# How crystals of space group Imm2 compare: mean nearest-neighbour distance, maximum zone-centre phonon frequency without LO shift and minimum optical phonon frequency

The table lists 7 crystals of space group Imm2. For each one it gives the mean nearest-neighbour distance, maximum zone-centre phonon frequency without LO shift and minimum optical phonon frequency. All values were calculated with PBEsol in CP2K 2026.2.

| crystal | mean nearest-neighbour distance (Å) | max. phonon at Γ, no LO shift (cm⁻¹) | min. optical phonon at Γ (cm⁻¹) |
|---|---|---|---|
| In3Sb2As | 2.72 | 208.70 | 34.0 |
| RbLiGe2 | 2.72 | 326.38 | 11.2 |
| CsLiGe2 | 2.71 | 412.67 | −30.1 |
| KLiGe2 | 2.69 | 314.12 | −27.4 |
| AlIn2SbAs2 | 2.62 | 325.38 | 39.9 |
| Zn3Te2Se | 2.52 | 215.62 | 51.9 |
| Cu2GeSe2S | 2.32 | 301.38 | 104.8 |

The mean nearest-neighbour distance moves up and down in the series KLiGe2 2.69 Å, RbLiGe2 2.72 Å, CsLiGe2 2.71 Å, even though each step only replaces one element with the next one down the same group. In most cases, the crystal with the higher minimum optical phonon frequency has the smaller mean nearest-neighbour distance. The tendency does not hold for In3Sb2As and KLiGe2. With 34.0 cm⁻¹ against −27.4 cm⁻¹, In3Sb2As has the higher minimum optical phonon frequency, but with 2.72 Å against 2.69 Å, its mean nearest-neighbour distance is larger. Not every frequency in the table is a real one. The negative entries are imaginary frequencies. They signal that the structure is not stable in this arrangement.